**Table of volume per atom and bulk modulus for crystals of space group P3m1 that contain tellurium**

The table lists the volume per atom and bulk modulus of 7 crystals of space group P3m1 that contain tellurium, calculated with rev-vdW-DF2 in VASP.

| crystal | volume per atom (Å³) | bulk modulus (GPa) |
|---|---|---|
| W3MoTe3Se5 | 22.31 | 47 |
| PtTeO | 16.52 | 110 |
| Ge3Te2Se | 25.97 | 38 |
| AlGaIn2Te4 | 33.56 | 23 |
| In2TeSe | 32.93 | 24 |
| Al2TeSe | 28.15 | 27 |
| Ga2TeSe | 27.77 | 27 |

On the whole, the bulk modulus is lower where the volume per atom is larger. The bulk modulus ranges from 23 GPa for AlGaIn2Te4 to 110 GPa for PtTeO.